**Shear modulus, Poisson's ratio and minimum optical phonon frequency of crystals that contain indium**

The table covers 16 crystals that contain indium. Each row gives the shear modulus, Poisson's ratio and minimum optical phonon frequency as calculated with SevenNet-l3i5+D3(BJ) in SevenNet 0.13.0.

```json
[
  {"crystal": "Ga3InTe4", "structure": "P3m1", "shear modulus (GPa)": 11, "Poisson's ratio": 0.322, "min. optical phonon at Γ (cm⁻¹)": 18.04},
  {"crystal": "Ga3In4As7", "structure": "R3m", "shear modulus (GPa)": 24, "Poisson's ratio": 0.313, "min. optical phonon at Γ (cm⁻¹)": 25.12},
  {"crystal": "ScZnInO4", "structure": "R3m", "shear modulus (GPa)": 50, "Poisson's ratio": 0.346, "min. optical phonon at Γ (cm⁻¹)": 77.50},
  {"crystal": "GaIn3Se3S", "structure": "Pm", "shear modulus (GPa)": 12, "Poisson's ratio": 0.324, "min. optical phonon at Γ (cm⁻¹)": 31.67},
  {"crystal": "GaInS2", "structure": "R3m", "shear modulus (GPa)": 10, "Poisson's ratio": 0.349, "min. optical phonon at Γ (cm⁻¹)": 45.14},
  {"crystal": "Ga3In5Te3Se5", "structure": "Cm", "shear modulus (GPa)": 10, "Poisson's ratio": 0.316, "min. optical phonon at Γ (cm⁻¹)": 15.16},
  {"crystal": "Zn3In2Te6", "structure": "P3m1", "shear modulus (GPa)": 10, "Poisson's ratio": 0.376, "min. optical phonon at Γ (cm⁻¹)": 12.59},
  {"crystal": "GaInS2", "structure": "P-6m2", "shear modulus (GPa)": 13, "Poisson's ratio": 0.338, "min. optical phonon at Γ (cm⁻¹)": 17.02},
  {"crystal": "GaIn5Se6", "structure": "Cm", "shear modulus (GPa)": 12, "Poisson's ratio": 0.315, "min. optical phonon at Γ (cm⁻¹)": 30.28},
  {"crystal": "AlInO3", "structure": "R32", "shear modulus (GPa)": 87, "Poisson's ratio": 0.307, "min. optical phonon at Γ (cm⁻¹)": 147.34},
  {"crystal": "AlInCdO4", "structure": "R3m", "shear modulus (GPa)": 35, "Poisson's ratio": 0.398, "min. optical phonon at Γ (cm⁻¹)": 67.65},
  {"crystal": "ScInO3", "structure": "Cm", "shear modulus (GPa)": 39, "Poisson's ratio": 0.370, "min. optical phonon at Γ (cm⁻¹)": 54.58},
  {"crystal": "InBiPCl", "structure": "R3m", "shear modulus (GPa)": 9, "Poisson's ratio": 0.384, "min. optical phonon at Γ (cm⁻¹)": 55.75},
  {"crystal": "ScGaIn4N6", "structure": "P3", "shear modulus (GPa)": 50, "Poisson's ratio": 0.337, "min. optical phonon at Γ (cm⁻¹)": 93.69},
  {"crystal": "In2Cd3SnO8", "structure": "Cm", "shear modulus (GPa)": 25, "Poisson's ratio": 0.404, "min. optical phonon at Γ (cm⁻¹)": 46.46},
  {"crystal": "ScInO3", "structure": "R-3", "shear modulus (GPa)": 67, "Poisson's ratio": 0.323, "min. optical phonon at Γ (cm⁻¹)": 135.36}
]
```

There is a tendency for the minimum optical phonon frequency to be higher where the shear modulus is higher. GaInS2 (P-6m2) has a higher shear modulus than InBiPCl (13 GPa vs. 9 GPa), yet the minimum optical phonon frequency of GaInS2 (P-6m2) is lower: 17.02 cm⁻¹ vs. 55.75 cm⁻¹. The extremes of the minimum optical phonon frequency are AlInO3 at 147.34 cm⁻¹ and Zn3In2Te6 at 12.59 cm⁻¹.